# Maximum shift of a host atom, density of states near the Fermi level and defect formation energy for a set of tungsten vacancies

Calculations with PBE in the unnamed code give the maximum shift of a host atom, density of states near the Fermi level and defect formation energy for each of the 9 tungsten vacancies in the table.

```
crystal   crystal structure                                                                defect  max. shift of a host atom (Å)  DOS within 0.4 eV of the Fermi level (states/eV per atom)  defect formation energy (eV)
WMo                    Imma                                           W vacancy, cell of 35 atoms                           0.03                                                        0.6                         3.003
Ni3W2Si            P6_3/mmc                                           W vacancy, cell of 35 atoms                           0.04                                                        0.9                         2.832
TaW2                   Fmmm  W vacancy, −1.2% biaxial strain in the (001) plane, cell of 35 atoms                           0.07                                                        0.6                         4.011
NbW                    Cmmm                                           W vacancy, cell of 31 atoms                           0.08                                                        0.8                         4.036
W3MoSi8                C2/m                             W vacancy (site 1 of 2), cell of 35 atoms                           0.09                                                        0.1                         2.924
W6MoN7                   Cm                             W vacancy (site 3 of 6), cell of 41 atoms                           0.14                                                        0.4                        -3.016
WP                     Pnma                                           W vacancy, cell of 31 atoms                           0.16                                                        0.5                         0.186
WMoSi3Ge               Amm2                                           W vacancy, cell of 35 atoms                           0.17                                                        0.1                         2.812
HfW5N6                P-31m                             W vacancy (site 1 of 3), cell of 35 atoms                           0.30                                                        0.3                        -0.502
```

Crystals with a larger maximum shift of a host atom tend to have a lower defect formation energy, though not without exception. Compare the W vacancy in NbW with the W vacancy in WMo: the maximum shift of a host atom is larger for the W vacancy in NbW (0.08 Å) than for the W vacancy in WMo (0.03 Å), while the defect formation energy of the W vacancy in NbW (4.036 eV) is higher than that of the W vacancy in WMo (3.003 eV). This is an exception to the tendency. No crystal in the table has a defect formation energy above that of the W vacancy in NbW, which is 4.036 eV, and none has one below that of the W vacancy in W6MoN7, which is -3.016 eV. Each defect is neutral, and its energy is counted for atoms exchanged with the pure elements.